# Calculated band gap and lattice parameter a for crystals of space group R-3m that contain silver

For 10 crystals of space group R-3m that contain silver, I calculated band gap and lattice parameter a with PBEsol in CP2K, and the table collects them. Band gaps calculated with PBEsol are usually smaller than measured ones.

```
crystal	band gap (eV)	a (Å)
CoAgO2	0.000	2.81
AlAgO2	1.405	2.89
AlAg	0.000	2.94
CrAgO2	0.344	2.97
ScAgO2	2.030	3.19
CdAgO2	0.000	3.31
AgHF2	1.380	3.72
YAgS2	1.869	3.99
Ti3Co4Ag	0.000	4.15
AgBiSe2	0.000	4.18
```

Of all entries, AgBiSe2 shows the largest lattice parameter a, 4.18 Å, and CoAgO2 the smallest, 2.81 Å. Comparing lattice parameter a with band gap across the table, I don't see a clear pattern.